The table that follows gives calculated values of density, formation energy and volume per atom for 13 crystals of space group P4/mmm that contain selenium. All calculations were run in MACE with MACE-MPA-0.

```
crystal     density (g/cm³)  formation energy (eV/atom)  volume per atom (Å³)
Sr2ZrTiSe6             4.80                     -1.3601                 27.27
SrCaCu2Se4             4.89                     -0.9510                 24.23
Ag3SeS2                6.99                      0.2789                 18.47
Zr3HfSe8               6.32                     -1.0313                 23.72
Ba2ZrSnSe6             5.23                     -1.2135                 30.40
Ge2TeSe                5.87                     -0.1291                 24.87
CuPbSe2                7.49                     -0.0833                 23.75
Sn2TeSe                6.09                     -0.3461                 30.25
SrNbSeO2               5.47                     -2.1571                 17.71
Pb2TeSe                7.81                     -0.4683                 33.03
Sr2NbBiSe6             5.12                     -0.8114                 30.86
Cd4Te3Se               6.81                     -0.3427                 27.77
Pt2SeS                11.62                      0.0506                 17.90
```

Across these crystals, density and volume per atom appear to vary independently of one another. Mean atomic mass divided by volume per atom gives the density. In units of u and Å³ this ratio must be multiplied by 1.6605 to express it in g/cm³. A close match in volume per atom does not guarantee a similar density. For SrNbSeO2 and Pt2SeS, the volume per atom is 17.71 Å³ and 17.90 Å³, whereas the density is 5.47 g/cm³ and 11.62 g/cm³. Replacing one element by the next member below it in the same group, as in Ge2TeSe 24.87 Å³, Sn2TeSe 30.25 Å³, Pb2TeSe 33.03 Å³, raises the volume per atom at every step. Splitting the table, one finds a mean volume per atom of 28.98 Å³ among the 4 crystals that contain tellurium and of 23.81 Å³ among the others.

Not all of these crystals need exist outside of calculation. Results of this kind leave open whether they can be made.